# Crystals that contain gallium: Debye temperature, longitudinal speed of sound and estimated Vickers hardness

Listed: 7 crystals that contain gallium, with their Debye temperature, longitudinal speed of sound and estimated Vickers hardness from PBEsol calculations in the unnamed code.

| crystal | structure | elastic Debye temperature (K) | longitudinal speed of sound (km/s) | estimated Vickers hardness (GPa) |
|---|---|---|---|---|
| Ga2In5As7 | R3m | 253.71 | 4.2 | 4 |
| GaAlSb2 | R3m | 267.28 | 4.4 | 5 |
| Ga6SbAs5 | P3m1 | 308.99 | 4.7 | 6 |
| Ga4In3P7 | R3m | 357.85 | 5.4 | 6 |
| Ga6Sb2AsP3 | Pm | 336.77 | 5.0 | 6 |
| Ga4As3P | Amm2 | 354.17 | 5.1 | 7 |
| Ga5As2P3 | Imm2 | 387.57 | 5.6 | 7 |

The highest longitudinal speed of sound belongs to Ga5As2P3, at 5.6 km/s. The lowest belongs to Ga2In5As7, at 4.2 km/s. Sorted by Debye temperature, the crystals stand in exactly the same order as sorted by longitudinal speed of sound. The 4 crystals that contain phosphorus have a mean longitudinal speed of sound of 5.3 km/s, the others one of 4.4 km/s.